Calculated values of volume per atom and minimum direct gap for crystals that contain sulfur

This brief records the volume per atom and minimum direct gap calculated for 19 crystals that contain sulfur. All values came from LDA calculations run in SIESTA.

| crystal | volume per atom (Å³) | minimum direct gap (eV) |
|---|---|---|
| GaTlS2 (P-6m2) | 23.28 | 0.250 |
| Cd5TeSe2S2 (Imm2) | 27.25 | 0.338 |
| Zn6Te3SeS2 (P31m) | 23.79 | 0.357 |
| TiSnS4 (P3m1) | 19.97 | 0.412 |
| HfSn3Se6S2 (P3m1) | 23.90 | 0.809 |
| Sn4SeS7 (Pm) | 21.94 | 0.856 |
| AlInS3 (R-3c) | 18.83 | 1.168 |
| MgSnTeS (Pmn2_1) | 25.62 | 1.199 |
| FeS2 (Pnnm) | 12.87 | 1.231 |
| Mo2SeS3 (P2_1/m) | 17.78 | 1.310 |
| MgPbS2 (Pmmn) | 21.54 | 1.485 |
| NaBiS2 (R-3m) | 22.96 | 1.486 |
| HfAg4Se2S2 (P-42_1m) | 22.74 | 1.520 |
| GaS (R-3m) | 20.87 | 1.594 |
| Mg3Zn3TeSe3S2 (P31m) | 23.78 | 1.805 |
| Zn3CdS4 (P-43m) | 20.18 | 1.928 |
| Mg4Te2SeS (P-42m) | 28.10 | 2.012 |
| Mg4Se3S (P-6m2) | 23.37 | 2.151 |
| NaHS (Pbcm) | 15.34 | 3.074 |

Mg4Te2SeS had the largest volume per atom, at 28.10 Å³, and FeS2 the smallest, at 12.87 Å³. Across the entries, the minimum direct gap and the volume per atom varied without a clear pattern between them. Averaged over the 5 crystals that contain tellurium, the volume per atom was 25.71 Å³, against 20.40 Å³ for the rest.